For 15 films with (110) faces, the table lists mean nearest-neighbour distance and density of states near the Fermi level as calculated at the rev-vdW-DF2 level in CP2K 2026.2.

```
crystal        crystal structure                     film  mean nearest-neighbour distance (Å)  DOS within 0.2 eV of the Fermi level (states/eV per atom)
Hf2CN(110)                P4/mmm                    4.5 Å                               2.2174                                                       0.30
HfTiN2(110)               P4/mmm                    6.6 Å                               2.1324                                                       0.43
WSiGe(110)                  I4mm                   18.4 Å                               2.5912                                                       0.50
ScZnAg2(110)                   –  10 Å, Zn at the surface                               2.8300                                                       0.55
InP(110)               rock salt                    9.8 Å                               2.7026                                                       0.56
LiScAg2(110)                   –  10 Å, Li at the surface                               2.8451                                                       0.59
CaHg(110)              CsCl type                   13.1 Å                               3.2370                                                       0.60
TiAl2Ru3(110)                  –  12 Å, Ti at the surface                               2.5583                                                       0.66
HfPdBi(110)                 I4mm                   11.9 Å                               2.8257                                                       0.67
W(110)                       bcc                    8.9 Å                               2.6843                                                       0.71
ZrAl2Ru3(110)                  –  12 Å, Zr at the surface                               2.5642                                                       0.82
TiNbGa2(110)                Pmmm                    9.1 Å                               2.7392                                                       0.85
AlRu(110)                      –  12 Å, Al at the surface                               2.5589                                                       0.89
ScAg(110)                      –  10 Å, Sc at the surface                               2.8750                                                       1.11
Ti2AlCu(110)                Pmmm                    4.6 Å                               2.5750                                                       1.35
```

For these crystals, mean nearest-neighbour distance and density of states near the Fermi level appear unrelated. At the top end of density of states near the Fermi level is Ti2AlCu(110) with 1.35 states/eV per atom. At the bottom end is Hf2CN(110) with 0.30 states/eV per atom. With mean nearest-neighbour distance values of 2.5583 Å and 2.5750 Å, TiAl2Ru3(110) and Ti2AlCu(110) are almost equal in this respect, yet their density of states near the Fermi level differs clearly: 0.66 states/eV per atom against 1.35 states/eV per atom. Mean density of states near the Fermi level: 0.93 states/eV per atom for the 4 crystals that contain aluminium, 0.62 states/eV per atom for the rest.